The table lists 9 crystals that contain scandium with their Poisson's ratio and static permittivity, calculated with r2SCAN in the unnamed code.

| crystal | Poisson's ratio | static relative permittivity |
|---|---|---|
| Sc4AlInN6 (C2/m) | 0.2205 | 43.1 |
| YSc4InN6 (Cm) | 0.2214 | 51.5 |
| Sc2InN3 (Immm) | 0.2309 | 41.2 |
| ScAlO3 (R3c) | 0.2631 | 14.9 |
| MgSc2HfO6 (R3) | 0.2907 | 16.6 |
| ScN (P6_3/mmc) | 0.3091 | 25.9 |
| ScInO3 (R3c) | 0.3166 | 15.5 |
| ScNbO4 (P2/c) | 0.3298 | 25.1 |
| ScN (zinc blende) | 0.3549 | 12.5 |

The static permittivity and the Poisson's ratio tend to move in opposite directions: a higher static permittivity usually means a lower Poisson's ratio. For ScNbO4 and ScAlO3, the static permittivity is 25.1 and 14.9, and the Poisson's ratio is 0.3298 and 0.2631. Here the crystal with the higher static permittivity has the higher Poisson's ratio, against the tendency. Among these crystals, Sc4AlInN6 has the lowest Poisson's ratio, 0.2205, while that of ScN (zinc blende) is highest, 0.3549.